# Density and mean nearest-neighbour distance results for elemental crystals

This record gives calculated density and mean nearest-neighbour distance for 11 elemental crystals. The calculations were run in UPET with PET-OMat-S+D3(BJ).

```
crystal        density (g/cm³)  mean nearest-neighbour distance (Å)
C (diamond)              3.540                               1.5410
S (P3_121)               2.318                               2.0768
Te (P3_121)              6.472                               2.8869
Se (R-3)                 5.062                               2.4066
N (Pa-3)                 1.123                               1.1123
S (P3_221)               2.318                               2.0756
Ge (I4/mmm)              4.913                               2.4573
Kr (fcc)                 2.679                               4.1880
Se (P3_121)              5.187                               2.4324
Se (P2_1/c)              4.435                               2.3603
Ge (P6_3/mmc)            5.209                               2.4649
```

A larger mean nearest-neighbour distance mostly went together with a higher density. Against the tendency, Kr shows a larger mean nearest-neighbour distance than Se (R-3) (4.1880 Å vs. 2.4066 Å), while its density is lower (2.679 g/cm³ vs. 5.062 g/cm³). The upper end of the density range was 6.472 g/cm³, for Te. The lower end was 1.123 g/cm³, for N.